Crystals of space group Pm-3m: volume per atom and net spin moment per atom

Calculations with PBE in VASP 6.6.1 supply the volume per atom and net spin moment per atom of 15 crystals of space group Pm-3m, which the following table sets side by side. We take the mean atomic mass straight from each formula rather than from the calculations.

```
crystal      mean atomic mass (u)  volume per atom (Å³)  net moment per atom (μB)
CoNi3Pt8                    149.6                  16.0                     0.704
CoNi3W8                     142.1                  15.9                     0.204
LaIn3Ni                     108.4                  23.2                     0.000
HgRu3B                      102.9                  14.2                     0.336
Mn3In4Ni8Re                  80.0                  14.0                     0.777
V3PbC                        74.4                  13.8                     0.000
Mg3MnNi8Sn4                  67.0                  14.5                     0.234
Cr3Ga4Ni9                    60.2                  12.0                     0.706
Sc3Ga4Ni9                    58.9                  13.2                     0.000
Mn3InN                       58.7                  11.7                     0.699
Ca8Co3Rh2                    54.1                  24.9                     0.000
GaFe3N                       50.3                  10.9                     1.055
VCo3N                        48.3                  10.5                     0.949
Fe8Ni3Si5                    47.7                  10.7                     0.426
GdB6                         31.7                   9.9                     0.967
```

Sort the crystals by volume per atom, and their net spin moments per atom mostly run the other way. Compare CoNi3Pt8 with Sc3Ga4Ni9. The volume per atom is larger for CoNi3Pt8, 16.0 Å³ against 13.2 Å³, and still the net spin moment per atom of CoNi3Pt8 is larger: 0.704 μB against 0.000 μB.

Another exception involves Mn3In4Ni8Re and Fe8Ni3Si5. The volume per atom of Mn3In4Ni8Re is larger, at 14.0 Å³ compared with 10.7 Å³, but its net spin moment per atom is larger: 0.777 μB versus 0.426 μB. Split the table in two: 3 crystals contain nitrogen and average a net spin moment per atom of 0.901 μB, and the remaining ones average 0.363 μB.